## Oxygen interstitials: calculated maximum shift of a host atom, defect formation energy and density of states near the Fermi level

The following table reports calculated maximum shift of a host atom, defect formation energy and density of states near the Fermi level for 10 oxygen interstitials, obtained with PBE in VASP 6.6.1.

\begin{tabular}{lrrrrr}
\hline
crystal & crystal structure & defect & max. shift of a host atom (Å) & defect formation energy (eV) & DOS within 0.4 eV of the Fermi level (states/eV per atom) \\
\hline
Hg & P6/mmm & O interstitial, cell of 28 atoms & 0.2 & 0.411 & 0.19 \\
Al3Cu2 & P-3m1 & O interstitial, cell of 31 atoms & 0.4 & -2.492 & 0.26 \\
Ta4C3 & R3m & O interstitial, cell of 29 atoms & 0.1 & -2.315 & 0.35 \\
Cu2SeO & P-4m2 & O interstitial, cell of 33 atoms & 0.9 & -0.109 & 0.40 \\
TiN & rock salt & O interstitial, cell of 33 atoms & 0.3 & 2.378 & 0.43 \\
In & fcc & O interstitial, cell of 28 atoms & 0.2 & -1.797 & 0.46 \\
Ti2O & CdI2 type & O interstitial, cell of 28 atoms & 0.1 & 1.428 & 0.47 \\
TiRuO4 & P-42\_1m & O interstitial, cell of 25 atoms & 0.5 & 2.166 & 0.49 \\
MnZn3 & Cu3Au type & O interstitial, cell of 33 atoms & 0.2 & -1.217 & 0.50 \\
Re & hcp & O interstitial, cell of 37 atoms & 0.4 & 0.214 & 0.79 \\
\hline
\end{tabular}

Averaged over the 3 crystals that contain oxygen, the maximum shift of a host atom is 0.5 Å, against 0.3 Å for the others. The defect formation energy does not follow the maximum shift of a host atom in any clear way across the table.

The defects were treated as neutral, and their energies are referenced to atoms exchanged with the pure elements.